Listed here are band gaps for 14 crystals of three elements. They were obtained from calculations with GPAW 26.7.0 at the HSE06@PBE level. All calculations used geometries relaxed beforehand with r2SCAN. Mean atomic masses in the table are derived from the formulae, not from the calculations.

```
crystal	structure	band gap (eV)	mean atomic mass (u)
In2CdTe4	I-42m	1.2	122
LaTlS2	R-3m	2.7	102
AlGa2As3	Cm	1.5	65
La3YO6	Cm	5.7	60
Ca2PbO4	Pbam	2.7	50
Zn2CdO3	R3	1.8	49
Na3TaS4	I-43m	3.3	47
Zr3Ge3N8	C2	2.9	43
MoTeO6	P4/mbm	2.1	40
SnSiO4	Fmmm	4.3	35
YAlO3	Pnma	7.6	33
ZnSiN2	Pna2_1	4.9	30
BeSiN2	Pca2_1	6.1	16
MgB2H8	P4_2nm	6.6	5
```

There is a tendency for the mean atomic mass to be lower in crystals whose band gap is larger, with some exceptions. La3YO6 and MoTeO6 do not follow this tendency. La3YO6 has the larger band gap (5.7 eV against 2.1 eV), but its mean atomic mass (60 u) is higher than that of MoTeO6 (40 u).